## Fermi velocities of crystals that contain lead

PySCF 2.15.1 was used to calculate Fermi velocities at the PBE level for 6 crystals that contain lead, and the table reports the values obtained. The geometries are those obtained from an earlier relaxation with PBEsol. Mean atomic masses are obtained from the formulas, not from the calculations.

| crystal | structure | mean atomic mass (u) | mean Fermi velocity (×10⁵ m/s) |
|---|---|---|---|
| SiPbBi2 | R3m | 163.31 | 5.91 |
| CdPbTe2 | P4/mmm | 143.70 | 5.45 |
| GePb | NiAs type | 139.91 | 10.81 |
| SiPbSb2 | R3m | 119.70 | 6.67 |
| SiPb | I-4m2 | 117.64 | 12.43 |
| BaPb | Cmcm | 172.26 | 3.89 |

Of all entries, SiPb has the highest Fermi velocity, 12.43 ×10⁵ m/s, and BaPb the lowest, 3.89 ×10⁵ m/s. On the whole, Fermi velocity decreases as mean atomic mass increases. Entries with a higher mean atomic mass mostly show a lower Fermi velocity. SiPbBi2 and CdPbTe2 deviate from this tendency. SiPbBi2 has the higher mean atomic mass of the two (163.31 u against 143.70 u), yet its Fermi velocity is higher than that of CdPbTe2 (5.91 ×10⁵ m/s against 5.45 ×10⁵ m/s). A close match in mean atomic mass between SiPbSb2 and SiPb (119.70 u, 117.64 u) is accompanied by a clear difference in Fermi velocity (6.67 ×10⁵ m/s, 12.43 ×10⁵ m/s).